Calculated distance to the site's neighbours and change in volume per atom for point defects in crystals that contain germanium

For 16 point defects in crystals that contain germanium, the distance to the site's neighbours and change in volume per atom were calculated with PET-OMat-S, using UPET 0.3.1, and are listed in the table.

```
crystal     crystal structure                                                               defect  mean distance to neighbours (Å)  change in volume (%)
Si7Ge3C4                  R3m                                                                25% P                             2.30                 10.43
MgSc2GeO6              P2_1/c                                            P-doped, cell of 40 atoms                             2.43                  5.70
Si5GeN8                   I-4                                           Bi-doped, cell of 56 atoms                             2.18                  3.00
Si2GeO6                    C2                                           In-doped, cell of 36 atoms                             2.02                  2.11
Li4GeO4                  Cmcm                                            V-doped, cell of 36 atoms                             1.83                  0.73
Ge2SiN4                    Pm                                            O-doped, cell of 28 atoms                             1.92                  0.53
Si4GeSn3                P-43m                                                             6.25% Ga                             2.60                  0.42
GeO2                   P3_121                                                             11.1% Ni                             1.82                  0.32
Co2Ge                    Pnma                                                               25% As                             2.47                  0.27
MnCo2Ge               Heusler                                           Ni-doped, cell of 32 atoms                             2.50                  0.27
In2Ge2O7                 C2/m                                           Ga-doped, cell of 33 atoms                             1.85                  0.26
SiGeSn                   P3m1                                           Ga-doped, cell of 24 atoms                             2.56                 -0.19
SrLi2HfGe2              P-62m                                           As-doped, cell of 36 atoms                             2.63                 -0.21
Ge2N2O                 Cmc2_1                                           Si-doped, cell of 40 atoms                             1.72                 -1.32
SiGe3                  P6_3mc  B-doped, −1.6% biaxial strain in the (0001) plane, cell of 32 atoms                             2.13                 -1.37
Y2Ge2O7                  C2/m                                           Hf-doped, cell of 33 atoms                             2.10                 -2.33
```

Among these crystals, As-doped SrLi2HfGe2 has the largest distance to the site's neighbours (2.63 Å) and Si-doped Ge2N2O the smallest (1.72 Å). Across these entries, the distance to the site's neighbours and the change in volume per atom vary without an evident pattern between them.